# Crystals of space group P4/mmm: elastic constant C13, elastic constant C33, Debye temperature and lattice parameter a

For 8 crystals of space group P4/mmm, elastic constant C13, elastic constant C33, Debye temperature and lattice parameter a were calculated with AM05 using VASP 6.6.1. The results are tabulated below.

| crystal | C13 (GPa) | C33 (GPa) | elastic Debye temperature (K) | a (Å) |
|---|---|---|---|---|
| SrMgS2 | 24 | 129.05 | 401.58 | 4.018 |
| SrMgTe2 | 15 | 85.07 | 228.61 | 4.487 |
| SrMgO2 | 57 | 216.99 | 563.55 | 3.411 |
| HfNbC2 | 108 | 673.41 | 655.29 | 3.197 |
| In2Pd | 74 | 156.58 | 193.68 | 3.167 |
| ScH2F | 8 | 272.73 | 456.34 | 3.891 |
| Sr2TiPbO6 | 77 | 296.28 | 494.15 | 4.108 |
| In2Ir | 84 | 222.83 | 247.52 | 3.084 |

Of the crystals listed, HfNbC2 has the highest Debye temperature (655.29 K) and In2Pd the lowest Debye temperature (193.68 K). Where the Debye temperature is higher, the elastic constant C33 is mostly higher as well. An exception: the Debye temperature of SrMgO2 is higher than that of ScH2F (563.55 K against 456.34 K), whereas its elastic constant C33 is lower (216.99 GPa against 272.73 GPa).